## Calculated density and volume per atom of crystals that contain barium

The table below lists the density and volume per atom of 7 crystals that contain barium, calculated with PET-MAD-S 1.6 in UPET. No calculation is needed for the mean atomic mass, which is determined by the formula.

```
crystal	structure	density (g/cm³)	mean atomic mass (u)	volume per atom (Å³)
Ba2SrPbO	P4/mmm	6.228	117.10	31.223
BaO	NiAs type	6.182	76.66	20.591
Ba2LaNbO6	C2/m	6.191	60.25	16.160
Ba3HfSn2O9	P4/mmm	7.540	64.79	14.270
BaHfSi3O9	P-6c2	4.546	38.86	14.195
Ba2HfTiO6	Fm-3m	7.286	59.70	13.606
BaSrHfTiO6	I-4	6.863	54.73	13.243
```

Among these crystals, the largest volume per atom belongs to Ba2SrPbO, at 31.223 Å³, and the smallest to BaSrHfTiO6, at 13.243 Å³. There is a tendency for the mean atomic mass to be higher where the volume per atom is larger. This does not hold for Ba2LaNbO6 and Ba3HfSn2O9. The volume per atom of Ba2LaNbO6 is larger (16.160 Å³ against 14.270 Å³), while its mean atomic mass is lower (60.25 u against 64.79 u). Split by whether they contain hafnium, the crystals give mean values of volume per atom of 13.829 Å³ for the 4 that do and 22.658 Å³ for those that do not.